Using GPAW 26.7.0 with PBEsol, the surface energy and net spin moment per atom were computed for 8 films with (10-10) faces. The table below summarises the results.

\begin{tabular}{lrrrr}
\hline
crystal & crystal structure & film & surface energy (J/m²) & net moment per atom (μB) \\
\hline
Cr3NiSb4(10-10) & P-3m1 & 3.4 Å & 1.014 & 1.2 \\
CrPdSb2(10-10) & P-3m1 & 14.1 Å & 0.904 & 0.8 \\
FeGe(10-10) & P6/mmm & 15.6 Å & 1.666 & 0.7 \\
MnInCu4(10-10) & P6\_3mc & 8.4 Å & 1.557 & 0.7 \\
NiPd(10-10) & R-3m & 5.4 Å & 2.060 & 0.6 \\
NbMnP2(10-10) & P-3m1 & 11.3 Å & 1.780 & 0.5 \\
CrPtTe4(10-10) & P-3m1 & 13.7 Å & 0.791 & 0.4 \\
K2RhF6(10-10) & P-3m1 & 14.8 Å & 0.199 & 0.1 \\
\hline
\end{tabular}

The values did not reveal any clear connection between the net spin moment per atom and the surface energy. Averaged over the 3 crystals that contain chromium, the surface energy was 0.903 J/m², and over the remaining ones 1.452 J/m².